Calculated band gap and mean nearest-neighbour distance of 15 films that contain phosphorus are given below. Method: PBEsol. Program: VASP.

| crystal | crystal structure | film | band gap (eV) | mean nearest-neighbour distance (Å) |
|---|---|---|---|---|
| La2GdP3(001) | – | 8 Å, La at the surface | 0.00 | 2.827 |
| Ca2P(10-11) | R-3m | 3.5 Å | 0.00 | 2.708 |
| Al2SbP(110) | – | 8 Å, P at the surface | 0.00 | 2.548 |
| LuScPCl(11-20) | R3m | 3.8 Å | 0.00 | 2.516 |
| CaPd2AsP(100) | – | 9 Å, P at the surface | 0.00 | 2.485 |
| AlIn3P4(11-20) | P3m1 | 6.1 Å | 1.18 | 2.453 |
| TaNbMoP3(10-10) | – | 10 Å, Mo at the surface | 0.00 | 2.451 |
| AlTlAsP(11-20) | P3m1 | 8.2 Å | 0.97 | 2.443 |
| Al2InP3(100) | Imm2 | 5.9 Å | 0.52 | 2.372 |
| ZrCuSiP(100) | P4/nmm | 3.6 Å | 0.00 | 2.364 |
| Ga5SbP4(100) | I-4m2 | 3.9 Å | 0.94 | 2.312 |
| CrP2(100) | – | 7 Å, Cr at the surface | 0.00 | 2.296 |
| Co2P(001) | Pnma | 6.5 Å | 0.00 | 2.168 |
| Al2PN(11-20) | R-3m | 4.7 Å | 0.00 | 2.083 |
| Co3B2P(010) | – | 11 Å, P at the surface | 0.00 | 2.052 |

The mean nearest-neighbour distance of La2GdP3(001), 2.827 Å, is the largest in the table. That of Co3B2P(010), 2.052 Å, is the smallest. No clear connection between band gap and mean nearest-neighbour distance is apparent here.